Computed values of the maximum zone-centre phonon frequency without LO shift, formation energy and mean nearest-neighbour distance are given for 20 crystals that contain gold. We used PET-OMat-S within UPET. The mean atomic mass is not a computed result. It follows directly from the chemical formula.

```
crystal              max. phonon at Γ, no LO shift (cm⁻¹)  formation energy (eV/atom)  mean nearest-neighbour distance (Å)  mean atomic mass (u)
In2Ni3Au (P6/mmm)                                  230.42                     -0.0501                               2.6223                   100
Li2TiAu (P4/mmm)                                   442.99                     -0.0444                               2.6819                    65
Au7Mo (Im-3m)                                      154.80                      0.2506                               2.8576                   184
Al3AuRu2 (P4/mmm)                                  405.91                     -0.6361                               2.5955                    80
Ag2AuAsS4 (P-42m)                                  311.65                     -0.0047                               2.3692                    77
CrAu7 (Fm-3m)                                      165.47                      0.0241                               2.9196                   179
AgAuSn2 (P3m1)                                     165.25                     -0.1035                               2.8482                   136
Ga6AgAu (R-3m)                                     160.92                     -0.0102                               2.7160                    90
MnAu (CsCl type)                                   157.86                     -0.0456                               2.7815                   126
In2Au3Pd2Si3 (P2/m)                                353.70                     -0.1519                               2.6074                   112
AgAuSn6Bi2 (P2)                                    138.03                      0.0069                               2.9191                   144
Au3AsSe4 (I-42m)                                   172.95                      0.0351                               2.5515                   123
CuAgAu2 (Heusler)                                  155.85                     -0.0076                               2.7793                   141
In2Ni2AgAu (P-6m2)                                 193.48                      0.0809                               2.6801                   109
In3Au2Sb (R3m)                                     115.52                     -0.1705                               2.9010                   143
InAu2 (Amm2)                                       149.55                     -0.1089                               2.8770                   170
CuAuBr2 (R-3m)                                     136.11                     -0.0437                               2.7367                   105
Ag2AuPdSn2 (P4/nmm)                                162.49                     -0.1827                               2.8021                   126
FeAuP (P-62m)                                      323.48                      0.2834                               2.3646                    95
LaAlAu3Si (P2/m)                                   327.06                     -0.5616                               2.7757                   131
```

We observe a positive trend between the mean atomic mass and the mean nearest-neighbour distance. Exceptions may occur. Compare Au3AsSe4 with Ga6AgAu. The mean atomic mass is higher for Au3AsSe4 (123 u against 90 u). The mean nearest-neighbour distance is smaller for Au3AsSe4 (2.5515 Å against 2.7160 Å). At 2.9196 Å, CrAu7 shows the largest mean nearest-neighbour distance of the set. FeAuP shows the smallest, with 2.3646 Å.